Net spin moment per atom, band gap and mean nearest-neighbour distance for a set of crystals that contain fluorine

Below are 15 crystals that contain fluorine with their net spin moment per atom, band gap and mean nearest-neighbour distance. The values come from r2SCAN+rVV10 calculations run in the unnamed code.

```
crystal,net moment per atom (μB),band gap (eV),mean nearest-neighbour distance (Å)
In2FeF4 (I4/mmm),0.6,0.000,2.2458
MnIn2F4 (I4/mmm),0.7,0.892,2.2353
CrIn2F4 (I4/mmm),0.5,0.000,2.2224
In2NiF4 (I4/mmm),0.3,2.116,2.2218
CsLiCoF4 (P4/mmm),0.0,0.000,2.1478
ZrVF6 (Fm-3m),0.0,1.738,2.0175
CoF2 (rutile),1.0,1.611,1.9916
ZrNiF6 (Fm-3m),0.2,3.399,1.9836
CrF2 (P2_1/c),1.3,1.390,1.9677
BaCoF6 (R-3m),0.6,0.829,1.9605
SrCoF6 (R-3m),0.6,0.703,1.9402
NiAuF6 (P3),0.2,0.000,1.9402
NiAuF6 (R-3),0.1,0.000,1.9391
TiCoF6 (P4/mmm),0.4,0.000,1.8738
MnAl2FeF10 (C2/m),0.6,1.496,1.8166
```

Between the net spin moment per atom and the band gap, this table shows no clear connection.